## Point defects in crystals that contain oxygen: gap between filled and empty levels, distance to the site's neighbours and maximum atomic spin moment

The following table gives gap between filled and empty levels, distance to the site's neighbours and maximum atomic spin moment for 16 point defects in crystals that contain oxygen, as calculated by the unnamed code at the PBEsol level.

```
crystal    crystal structure                      defect  gap between filled and empty levels (eV)  mean distance to neighbours (Å)  max. spin moment of an atom (μB)
Sr6HfO8                Fm-3m                    12.5% Br                                      0.00                            3.115                               0.0
ScVO4               I4_1/amd  Hf-doped, cell of 48 atoms                                      0.00                            1.926                               0.1
SnSiO4                   I-4  Sb-doped, cell of 30 atoms                                      0.00                            1.957                               0.1
YNbGe2O8                 I-4  In-doped, cell of 24 atoms                                      0.00                            2.131                               0.1
HfPbO3                   R3c  Al-doped, cell of 30 atoms                                      0.11                            2.009                               0.2
BaAl2O4               P6_322                    8.33% Pb                                      0.28                            2.131                               0.2
Li3BiO4                 P2/c                     4.17% F                                      0.00                            2.231                               0.2
Mg2TiO4               spinel                    3.12% Cl                                      0.72                            2.392                               0.4
InBO3                   R-3c   N-doped, cell of 40 atoms                                      1.03                            1.450                               0.4
BaLa2PdO5             P4/mbm  Cl-doped, cell of 36 atoms                                      0.45                            2.292                               0.6
MgZnO2                  P3m1  Cu-doped, cell of 36 atoms                                      0.00                            1.978                               0.6
Mg2ZrO4                I-42d                     12.5% N                                      0.56                            2.051                               0.6
HfO2                P4_2/nmc                       25% V                                      0.00                            1.814                               0.8
CaO                rock salt  Si-doped, cell of 32 atoms                                      0.00                            2.640                               0.8
ZnO                 wurtzite  Pt-doped, cell of 36 atoms                                      0.23                            2.155                               1.0
Gd2O3                   Ia-3   Y-doped, cell of 40 atoms                                      2.87                            2.280                               6.8
```

Distance to the site's neighbours: maximum 3.115 Å for Sr6HfO8 with 12.5% Br, minimum 1.450 Å for N-doped InBO3. There is no evident relation between gap between filled and empty levels and distance to the site's neighbours among these crystals.